This table contains calculated values of work function and density of states near the Fermi level for 6 films that contain titanium. The calculations used PW91 and were carried out in GPAW. Prior to these calculations, all structures were relaxed with PBEsol.

| crystal | crystal structure | film | work function (eV) | DOS within 0.2 eV of the Fermi level (states/eV per atom) |
|---|---|---|---|---|
| Ti2WSi6(100) | C2/m | 8.1 Å | 4.22 | 0.468 |
| TiSi2(001) | Fddd | 6.4 Å | 3.81 | 0.882 |
| Ti7Se2S5(11-20) | – | 11 Å, Se at the surface | 3.77 | 0.548 |
| TiS(11-20) | – | 11 Å, S at the surface | 3.60 | 0.785 |
| Ti7Te2S5(11-20) | – | 11 Å, Te at the surface | 3.71 | 0.731 |
| Hf2TiNi3(010) | – | 15 Å, Ti at the surface | 4.02 | 0.922 |

Of all entries, Ti2WSi6(100) has the largest work function, 4.22 eV, and TiS(11-20) the smallest, 3.60 eV. Density of states near the Fermi level and work function do not follow each other in any evident way here. For the subset of 3 crystals that contain sulfur, the average work function is 3.69 eV. The complementary subset averages 4.02 eV.